## Computed maximum zone-centre phonon frequency without LO shift, minimum optical phonon frequency and density for crystals that contain antimony

This table gives calculated values, not measured ones: the maximum zone-centre phonon frequency without LO shift, minimum optical phonon frequency and density of 8 crystals that contain antimony, obtained with PET-OMAD-S+D3(BJ) in UPET 0.3.1.

| crystal | structure | max. phonon at Γ, no LO shift (cm⁻¹) | min. optical phonon at Γ (cm⁻¹) | density (g/cm³) |
|---|---|---|---|---|
| ScBi2SbS6 | R3m | 330.6 | 25.95 | 5.7 |
| Al2In4B2Sb3As5 | P1 | 570.5 | 36.19 | 5.5 |
| Sb4Te3Se3 | C2/m | 184.0 | 39.13 | 6.8 |
| BiSb3Te4Se2 | Pm | 171.6 | 49.60 | 7.3 |
| AlInSbP | Pmm2 | 395.8 | 55.69 | 4.7 |
| Sb2TeSe2 | R-3m | 185.7 | 60.94 | 6.7 |
| Al2GaSbAs2 | I-4m2 | 366.6 | 62.96 | 4.5 |
| SrHfSb2Te2 | P4mm | 164.5 | 72.65 | 8.1 |

Where the density is higher, the maximum zone-centre phonon frequency without LO shift is mostly lower. The tendency does not hold between Al2In4B2Sb3As5 and Al2GaSbAs2: the density is 5.5 g/cm³ for Al2In4B2Sb3As5 and 4.5 g/cm³ for Al2GaSbAs2, but the maximum zone-centre phonon frequency without LO shift is 570.5 cm⁻¹ for Al2In4B2Sb3As5 and 366.6 cm⁻¹ for Al2GaSbAs2, so Al2In4B2Sb3As5 has the higher maximum zone-centre phonon frequency without LO shift. SrHfSb2Te2 marks the lower end of the maximum zone-centre phonon frequency without LO shift values with 164.5 cm⁻¹, and Al2In4B2Sb3As5 the upper end with 570.5 cm⁻¹.

Calculations of this kind do not show whether all of these crystals can be made, and some of them exist only on paper.